## Density and volume per atom of crystals that contain strontium

For 8 crystals that contain strontium, the density and volume per atom were calculated with PBE, using VASP 6.6.1. The results are given in the following table.

\begin{tabular}{lrrr}
\hline
crystal & structure & density (g/cm³) & volume per atom (Å³) \\
\hline
Sr4GeN4 & P-1 & 4.7 & 18.6 \\
Sr2Ca & antifluorite & 1.9 & 62.8 \\
Sr2SO & P4/mmm & 4.0 & 23.4 \\
Sr2B3 & Cmmm & 2.6 & 27.0 \\
Sr3Br & P4/mmm & 2.9 & 48.3 \\
SrNb & I4\_1/amd & 5.7 & 26.4 \\
SrCr & P4/mmm & 3.6 & 32.3 \\
Sr3Hf & Fm-3m & 4.5 & 40.4 \\
\hline
\end{tabular}

The data indicate that a lower density is usually found alongside a larger volume per atom. Sr3Hf and Sr2B3 do not follow the tendency. The volume per atom is 40.4 Å³ for Sr3Hf and 27.0 Å³ for Sr2B3, so larger for Sr3Hf, while the density of Sr3Hf (4.5 g/cm³) is higher than that of Sr2B3 (2.6 g/cm³). Comparing Sr3Hf with Sr2B3: the volume per atom is larger for Sr3Hf, but so is the mean atomic mass, 110.34 u against 41.53 u. With density given by mass over volume per atom, the heavier atoms make Sr3Hf the denser of the two. Of all entries, SrNb has the highest density (5.7 g/cm³) and Sr2Ca the lowest (1.9 g/cm³).